# Computed elastic constant C12, elastic constant C13 and elastic constant C33 of crystals of four elements

This table gives the elastic constant C12, elastic constant C13 and elastic constant C33 of 13 crystals of four elements. The values come from SevenNet-l3i5+D3(BJ) calculations run in SevenNet 0.13.0.

| crystal | structure | C12 (GPa) | C13 (GPa) | C33 (GPa) |
|---|---|---|---|---|
| RbInH8N4 | P4/n | 5.47 | 13.4 | 29 |
| TiSnSe3S | P3m1 | 39.30 | 19.5 | 31 |
| BiSbTeSe2 | R3m | 27.85 | 24.5 | 34 |
| GaInSeS | P-6m2 | 34.65 | 14.4 | 49 |
| Mg2CdHg2S5 | I-4m2 | 39.01 | 50.1 | 63 |
| ScAlGa2S6 | R3 | 78.17 | 60.4 | 144 |
| Y2GaInN4 | P-42m | 117.89 | 120.4 | 157 |
| Na2La2Si3O10 | I4/mmm | 95.89 | 33.7 | 165 |
| Sc2GaInN4 | P-42m | 129.84 | 125.5 | 185 |
| Mg2HfTiO6 | R3 | 139.07 | 85.8 | 228 |
| ScZr2TaO8 | I-4 | 144.31 | 73.0 | 260 |
| AlGaIn2O6 | P-6m2 | 146.21 | 123.3 | 277 |
| Ba2ZrSnO6 | P4/mmm | 78.12 | 82.4 | 294 |

The elastic constant C33 and the elastic constant C12 tend to rise together. Where the elastic constant C33 is higher, the elastic constant C12 is mostly higher too. Ba2ZrSnO6 and Sc2GaInN4 go against this tendency. Ba2ZrSnO6 has the higher elastic constant C33 of the two (294 GPa against 185 GPa). Yet its elastic constant C12 is lower (78.12 GPa against 129.84 GPa). The 5 crystals that contain oxygen have a mean elastic constant C33 of 245 GPa. The other crystals have a mean of 86 GPa.